### Density, mean nearest-neighbour distance and formation energy for a set of crystals that contain hafnium

The table lists the density, mean nearest-neighbour distance and formation energy of 10 crystals that contain hafnium. All values were calculated with PBEsol in CP2K 2026.2.

\begin{tabular}{lrrr}
\hline
crystal & density (g/cm³) & mean nearest-neighbour distance (Å) & formation energy (eV/atom) \\
\hline
Hf2Ag (I4/mmm) & 12.856 & 2.971 & -0.129 \\
HfSi2 (P6/mmm) & 8.069 & 2.522 & -0.259 \\
ZrHfC2 (P4/mmm) & 9.710 & 2.324 & -1.013 \\
CaHfTe3 (Pnma) & 6.622 & 2.913 & -1.159 \\
HfCrN2 (P-6) & 10.119 & 1.962 & -1.259 \\
HfGe2SnO8 (P2) & 7.274 & 1.940 & -2.052 \\
HfTiSn2O8 (C2/m) & 6.798 & 2.012 & -2.446 \\
HfVO4 (R-3m) & 8.440 & 2.064 & -2.867 \\
Hf3Nb2O10 (I4/mmm) & 9.433 & 2.157 & -3.159 \\
HfTiO4 (I4\_1/a) & 7.706 & 1.896 & -3.417 \\
\hline
\end{tabular}

The formation energy ranges from -3.417 eV/atom for HfTiO4 to -0.129 eV/atom for Hf2Ag. Crystals with a larger mean nearest-neighbour distance mostly have a higher formation energy. Hf3Nb2O10 is an exception. Its mean nearest-neighbour distance is larger than that of HfCrN2 (2.157 Å against 1.962 Å). But its formation energy is lower: -3.159 eV/atom against -1.259 eV/atom. Mean formation energy of the 5 crystals that contain oxygen: -2.788 eV/atom. Mean formation energy of the others: -0.764 eV/atom.